**Density of states near the Fermi level, surface energy and work function of films with (110) faces**

The values in the following table, the density of states near the Fermi level, surface energy and work function of 9 films with (110) faces, were obtained from PBEsol calculations in the unnamed plane-wave code.

```
crystal          crystal structure    film  DOS within 0.2 eV of the Fermi level (states/eV per atom)  surface energy (J/m²)  work function (eV)
AlCo(110)                CsCl type   4.0 Å                                                       1.51                    2.5               4.791
CoNiPd2(110)                  Pmm2   6.4 Å                                                       1.32                    1.9               5.174
YCu(110)                 CsCl type  12.1 Å                                                       0.77                    1.2               3.291
IrO2(110)                     Pa-3   8.6 Å                                                       0.66                    2.2               5.250
Al2NiRu(110)                P4/mmm   8.4 Å                                                       0.54                    2.2               4.877
Li(110)                        fcc  10.7 Å                                                       0.53                    0.6               2.975
HfTiSi2Ge2(110)               F222  10.7 Å                                                       0.48                    2.1               4.100
LiIn2Ru(110)               Heusler   9.1 Å                                                       0.47                    1.1               4.287
TiVC2(110)                  P4/mmm  10.5 Å                                                       0.44                    1.6               4.118
```

At 5.250 eV, the work function of IrO2(110) is the largest in the table. At the other end stands Li(110), whose work function of 2.975 eV is the smallest. Crystals with a higher surface energy tend to have a larger work function as well. One exception is AlCo(110), which has a higher surface energy than CoNiPd2(110) (2.5 J/m² against 1.9 J/m²) but a smaller work function (4.791 eV against 5.174 eV).